The volumes per atom of crystals of two elements from calculation

The table lists the calculated volumes per atom of 10 crystals of two elements, obtained with PBEsol+D3 in VASP 6.6.1. The mean atomic mass is not computed but derived from the chemical formula.

| crystal | volume per atom (Å³) | mean atomic mass (u) |
|---|---|---|
| TlS (rock salt) | 23.0 | 118.2 |
| NiSb (NiAs type) | 16.3 | 90.2 |
| CaCl2 (rutile) | 27.1 | 37.0 |
| YCu (CsCl type) | 19.5 | 76.2 |
| Cu2O (Pn-3m) | 12.4 | 47.7 |
| TaN (NiAs type) | 10.5 | 97.5 |
| Mg3Sb2 (P-3m1) | 25.2 | 63.3 |
| ZnS (wurtzite) | 18.8 | 48.7 |
| NbC (rock salt) | 10.8 | 52.5 |
| CaNi2 (cubic Laves) | 14.1 | 52.5 |

The volume per atom ranges from 10.5 Å³ for TaN to 27.1 Å³ for CaCl2. The mean atomic mass and the volume per atom show no clear relation in this table.